## Crystals of space group I-4m2 and their net spin moments per atom

This table holds calculated values for 10 crystals of space group I-4m2. It gives their net spin moments per atom. PBEsol in VASP was used. The calculations do not give the mean atomic mass. The formula does.

```
crystal      mean atomic mass (u)  net moment per atom (μB)
RbZrFeAs2                      76                     0.600
EuLuV2Se8                      88                     0.521
TlFeNiTe2                     115                     0.490
Ba2Mn3As2O2                    69                     0.475
KMnIrAs2                       87                     0.385
MnCrB2                         32                     0.368
LaNdAg2O4                      70                     0.360
NbVO4                          35                     0.305
LiCr4AsO8                      30                     0.000
AlCoCuAg                       64                     0.000
```

The mean atomic mass and the net spin moment per atom tend to rise together. A higher mean atomic mass mostly goes with a larger net spin moment per atom. Compare TlFeNiTe2 and RbZrFeAs2. TlFeNiTe2 has a higher mean atomic mass, 115 u against 76 u. Yet its net spin moment per atom is smaller, 0.490 μB against 0.600 μB.